For 15 crystals of three elements I ran MS2 calculations in GPAW 26.7.0. The table gives the resulting density of states near the Fermi level and Fermi velocity. The geometries come from an earlier r2SCAN relaxation. The mean atomic mass is not a calculated result. It follows from the formula.

| crystal | structure | mean atomic mass (u) | DOS within 0.2 eV of the Fermi level (states/eV per atom) | mean Fermi velocity (×10⁵ m/s) |
|---|---|---|---|---|
| CdSnS2 | P4/mmm | 73.8 | 0.172 | 6.625 |
| InBSb2 | C222 | 92.3 | 0.471 | 7.839 |
| BSbP2 | P3m1 | 48.6 | 0.240 | 12.315 |
| TaWSi2 | R-3m | 105.2 | 0.727 | 4.619 |
| TiMoSi2 | Pmm2 | 50.0 | 0.432 | 5.568 |
| InBC | P-6m2 | 45.9 | 0.209 | 8.940 |
| LiAl2Rh | Heusler | 41.0 | 0.367 | 8.266 |
| LiIn2Rh | Heusler | 84.9 | 0.367 | 9.114 |
| GaBC | P-6m2 | 30.8 | 0.213 | 9.012 |
| AlBC | P-6m2 | 16.6 | 0.162 | 10.465 |
| Al2SbAs | P4/mmm | 62.7 | 0.509 | 6.372 |
| Ga2SbP | P4/mmm | 73.0 | 0.528 | 8.130 |
| NbVC2 | R-3m | 42.0 | 0.429 | 4.955 |
| TaSiC2 | P-4m2 | 58.3 | 0.493 | 4.191 |
| ZrCuHg2 | F-43m | 139.0 | 0.399 | 5.908 |

Where the density of states near the Fermi level is higher, the Fermi velocity is mostly lower. Ga2SbP and NbVC2 go against this. Ga2SbP has the higher density of states near the Fermi level (0.528 states/eV per atom against 0.429 states/eV per atom), yet its Fermi velocity is higher: 8.130 ×10⁵ m/s against 4.955 ×10⁵ m/s. Mean Fermi velocity: 4.793 ×10⁵ m/s for the 3 crystals that contain silicon, 8.162 ×10⁵ m/s for the rest.